Here is what I got for 18 crystals of space group P4/mmm. The table lists their longitudinal speed of sound, elastic constant C44, Young's modulus and minimum optical phonon frequency, all calculated with PET-MAD-S 1.6 in UPET.

```
crystal      longitudinal speed of sound (km/s)  C44 (GPa)  Young's modulus (GPa)  min. optical phonon at Γ (cm⁻¹)
TiNbCN                                      8.4     126.26                  402.5                            184.0
HfNbC2                                      6.8     139.22                  431.7                            161.1
In2CN                                       5.8     101.62                  211.1                            123.3
BaSrH4                                      4.5      31.30                   65.2                            108.0
TiIr2W                                      4.6      78.03                  245.4                             85.8
ZrAg5                                       3.7      55.32                   81.3                             62.1
LaSc2S4Cl                                   5.3       8.51                   44.9                             57.7
TlPt5Pb                                     3.3      37.42                  100.8                             55.1
TaNbC2                                      6.1      86.14                  340.2                             28.8
SrLi4Se2Cl2                                 3.9       5.52                   27.5                             27.2
TaNbGe2                                     4.7      16.49                  141.7                            -67.9
TaNbSi2                                     5.3      20.56                  152.3                           -101.3
MgPbS2                                      4.5      25.10                   87.0                           -102.2
ZnSnTeSe                                    3.8      21.21                   74.3                           -102.6
CuAgCl2                                     3.4       3.56                   15.7                           -105.9
Sr2LuVO6                                    6.3      54.64                  205.8                           -427.5
ZrSiN2                                      7.8      61.70                  255.0                           -448.7
K2SnPbH6                                    3.4       7.86                   35.7                          -1005.8
```

As a rough trend, the entries with a higher Young's modulus also have a higher elastic constant C44. I'd point to TaNbGe2 and BaSrH4 as one exception. The Young's modulus is 141.7 GPa for TaNbGe2 and 65.2 GPa for BaSrH4, while the elastic constant C44 is 16.49 GPa for TaNbGe2 and 31.30 GPa for BaSrH4, so the elastic constant C44 of TaNbGe2 is lower despite its higher Young's modulus. The mean Young's modulus is 346.4 GPa among the 4 crystals that contain carbon, against 109.5 GPa among those that don't. I get the highest Young's modulus for HfNbC2, 431.7 GPa, and the lowest Young's modulus for CuAgCl2, 15.7 GPa. The negative values in the phonon table are imaginary frequencies, written with a minus sign by convention. They tell me the structure is unstable in this form.